Calculations with LDA in SIESTA yield the maximum atomic spin moment and degree of spin polarisation near the Fermi level for 11 crystals that contain cobalt. These values make up the table. The structures used here come from an earlier relaxation with PBE.

\begin{tabular}{lrrr}
\hline
crystal & structure & max. spin moment of an atom (μB) & degree of spin polarisation (\%) \\
\hline
CoNiB & Ima2 & 0.16 & 16 \\
Mn3Co2O5 & R-3m & 4.18 & 25 \\
FeCoB & Fmmm & 1.83 & 24 \\
FeCo3B2 & Fmm2 & 2.01 & 49 \\
Fe4Co3Ni & Cmmm & 2.71 & 72 \\
CoNiB & Fmmm & 0.53 & 13 \\
Co2Rh & C2/m & 1.72 & 27 \\
Co2Ir & C2/m & 1.50 & 17 \\
CoRuB & Fmmm & 1.10 & 23 \\
Co2PdRuGe2 & P-6m2 & 0.69 & 39 \\
Fe4Co3Pd & Cmmm & 2.78 & 73 \\
\hline
\end{tabular}

Among these crystals, Fe4Co3Pd reaches the highest degree of spin polarisation near the Fermi level. The crystal with the lowest degree of spin polarisation near the Fermi level is CoNiB (Fmmm). As a rule, a higher degree of spin polarisation near the Fermi level goes with a larger maximum atomic spin moment, though the rule need not hold for every pair. The tendency does not hold for FeCo3B2 and Mn3Co2O5. Although the degree of spin polarisation near the Fermi level is higher for FeCo3B2, at 49 % compared with 25 %, its maximum atomic spin moment of 2.01 μB is smaller than the 4.18 μB of Mn3Co2O5. A further exception appears when Co2PdRuGe2 is compared with FeCoB. Here Co2PdRuGe2 shows the higher degree of spin polarisation near the Fermi level (39 % against 24 %). Yet its maximum atomic spin moment of 0.69 μB is smaller than the 1.83 μB found for FeCoB. Of the crystals in the table, 4 contain iron. Their degree of spin polarisation near the Fermi level averages 54 %, against 23 % for the others.